Crystals that contain fluorine: density and net spin moment per atom

Calculations with PBEsol in VASP 6.6.1 provide the density and net spin moment per atom of 10 crystals that contain fluorine, which are given in the table below.

```
crystal     structure  density (g/cm³)  net moment per atom (μB)
KLiVF6          F-43m            2.935                      0.11
Cs2CrF6         Fm-3m            4.106                      0.22
ZrNiF6          Fm-3m            3.465                      0.25
CsNaMnF6        F-43m            3.546                      0.33
BaSrMn2F12       R-3m            4.523                      0.38
K3CoF6          Fm-3m            2.901                      0.40
NdCN2F           Cmcm            5.483                      0.60
TiF2         fluorite            4.306                      0.67
CrNiF4           Cmmm            4.511                      0.85
EuZrS2F2         P4mm            6.220                      1.11
```

On the whole, the crystals with the larger net spin moment per atom are also those with the higher density. Not every pair follows this pattern. For K3CoF6 the net spin moment per atom is 0.40 μB and for Cs2CrF6 it is 0.22 μB, so K3CoF6 has the larger net spin moment per atom, yet the density of K3CoF6, 2.901 g/cm³, is lower than the 4.106 g/cm³ of Cs2CrF6. Of the crystals listed, EuZrS2F2 has the highest density, 6.220 g/cm³, and K3CoF6 the lowest, 2.901 g/cm³.

It should be kept in mind that such calculations do not establish whether every one of these crystals can be made. Some are known only on paper.